Crystals of three elements and their maximum atomic spin moments

For 6 crystals of three elements, maximum atomic spin moments were calculated with the unnamed code at the HSEsol level, and the results are collected below. All structures come from an earlier relaxation with LDA. The mean atomic mass is not a calculated result but follows from the formula.

| crystal | mean atomic mass (u) | max. spin moment of an atom (μB) |
|---|---|---|
| EuTiO3 (I4/mcm) | 50 | 6.7 |
| MnFe5Se6 (P-3m1) | 67 | 4.1 |
| BiFeO3 (R3c) | 63 | 4.0 |
| LaFeO3 (cubic perovskite) | 49 | 3.9 |
| BaFeO3 (cubic perovskite) | 48 | 3.5 |
| Be5CoO6 (Cm) | 17 | 2.4 |

Crystals with a higher mean atomic mass mostly have a larger maximum atomic spin moment as well, though not in every case. The trend does not hold for MnFe5Se6 and EuTiO3. Although MnFe5Se6 has the higher mean atomic mass (67 u against 50 u), its maximum atomic spin moment is smaller: 4.1 μB against 6.7 μB. The largest maximum atomic spin moment in the table belongs to EuTiO3, at 6.7 μB, and the smallest to Be5CoO6, at 2.4 μB.